Table of films with (010) faces with surface energy and mean nearest-neighbour distance

The surface energy and mean nearest-neighbour distance of 9 films with (010) faces are given below. Each value is a calculated result. The calculations used PET-MAD-S 1.6 in UPET.

| crystal | crystal structure | film | surface energy (J/m²) | mean nearest-neighbour distance (Å) |
|---|---|---|---|---|
| Mg2TaN3(010) | C2/m | 4.6 Å | 3.70 | 2.058 |
| Zr3Ru2WSi3(010) | Amm2 | 5.9 Å | 2.57 | 2.557 |
| TaIrSi2(010) | Pmn2_1 | 11.2 Å | 1.86 | 2.482 |
| TiTaSiGe(010) | Cm | 7.1 Å | 1.83 | 2.492 |
| Pd2Pt4Ge3(010) | Amm2 | 17.4 Å | 1.37 | 2.497 |
| AlIn2As2P(010) | Cm | 8.2 Å | 0.69 | 2.447 |
| TiO2(010) | Pnma | 7.4 Å | 0.61 | 1.802 |
| SrCaCd4Sb4(010) | C2/m | 4.7 Å | 0.52 | 2.900 |
| AlGaInBSb4(010) | Cm | 10.7 Å | 0.42 | 2.486 |

Of all crystals here, SrCaCd4Sb4(010) has the largest mean nearest-neighbour distance. Its value is 2.900 Å. The smallest mean nearest-neighbour distance is that of TiO2(010), at 1.802 Å. Knowing the surface energy does not help to predict the mean nearest-neighbour distance for these crystals.